Elastic constant C33 and shear modulus across crystals that contain sulfur

The table lists the elastic constant C33 and shear modulus of 9 crystals that contain sulfur, calculated with PET-MAD-S 1.6 in UPET.

| crystal | structure | C33 (GPa) | shear modulus (GPa) |
|---|---|---|---|
| LaSc2S4Cl | P4/mmm | 77 | 16 |
| Zn5HgTe3S3 | P3m1 | 109 | 25 |
| MgZn5Se3S3 | P3m1 | 120 | 29 |
| PtSn3S8 | R-3m | 108 | 29 |
| CuGeAsS | R3m | 146 | 34 |
| BaAlS2F | P4/mmm | 133 | 56 |
| Li2Pt3SN8 | R-3m | 334 | 64 |
| WS2O | P6/mmm | 410 | 67 |
| ZrS | WC type | 328 | 102 |

On the whole, entries whose elastic constant C33 is higher also show a higher shear modulus. Compare Zn5HgTe3S3 and PtSn3S8: Zn5HgTe3S3 has the higher elastic constant C33, 109 GPa against 108 GPa, yet its shear modulus of 25 GPa is lower than the 29 GPa found for PtSn3S8. Li2Pt3SN8 and ZrS have nearly the same elastic constant C33 (334 GPa and 328 GPa) but clearly different shear moduli (64 GPa and 102 GPa). In this set, the shear modulus is highest for ZrS (102 GPa) and lowest for LaSc2S4Cl (16 GPa).